**A table of minimum direct gaps for crystals that contain oxygen**

For 10 crystals that contain oxygen, the minimum direct gaps were calculated with EV93. The calculations were done in VASP 6.6.1. The table shows the results. The crystal structures had been relaxed with r2SCAN before these calculations. The mean atomic mass depends only on the chemical formula. It is therefore not a calculated property.

| crystal | minimum direct gap (eV) | mean atomic mass (u) |
|---|---|---|
| Zr2SiGeO8 (I-4m2) | 5.02 | 34.26 |
| Ga2O3 (R-3c) | 3.43 | 37.49 |
| TiRuO3 (R3c) | 0.55 | 39.39 |
| GeSn3O8 (Cmmm) | 1.45 | 46.40 |
| La2ZnSiO6 (R-3) | 4.32 | 46.73 |
| Zn2CdO3 (P3m1) | 0.41 | 48.53 |
| Hf2SiGeO8 (I-4m2) | 5.47 | 48.81 |
| LaCuO2 (P6_3/mmc) | 2.69 | 58.61 |
| InSb2BrO4 (P4/mmm) | 2.06 | 62.78 |
| Ca4Bi2O (I4/mmm) | 1.17 | 84.90 |

Knowing the mean atomic mass of a crystal in this table does not help much to guess its minimum direct gap. In mean atomic mass, GeSn3O8 and La2ZnSiO6 are very close, at 46.40 u and 46.73 u. In minimum direct gap, they are far apart, at 1.45 eV and 4.32 eV. A mean minimum direct gap of 4.94 eV is found for the 3 crystals that contain silicon. The remaining crystals give a mean of 1.68 eV.